Computed net spin moments per atom of crystals that contain vanadium

Using Quantum ESPRESSO and LDA, the net spin moments per atom were calculated for 8 crystals that contain vanadium. The results are tabulated below. Before these calculations, all structures were relaxed with PBE+D3(BJ). The mean atomic mass requires no calculation beyond the chemical formula of each crystal. These results do not indicate whether every crystal listed can be made. Some of them exist only on paper.

```
crystal     structure  net moment per atom (μB)  mean atomic mass (u)
VMo2SnS8        P-6m2                     0.002                 51.50
V3WSe4S4        P-6m2                     0.143                 65.07
VW3S8           P-6m2                     0.000                 71.58
V3WTeSe7         P3m1                     0.161                 84.76
VPtSe3S            Pm                     0.147                 85.83
VInAs2I2           Cm                     0.118                 94.90
NbVSn2Te8        P2/m                     0.125                116.84
ZrHfTaVTe8       P2/m                     0.000                126.87
```

Within this table, knowing the net spin moment per atom of a crystal gives little indication of its mean atomic mass. Of the crystals in the table, 3 contain selenium. Their mean net spin moment per atom is 0.150 μB, while that of the rest is 0.049 μB.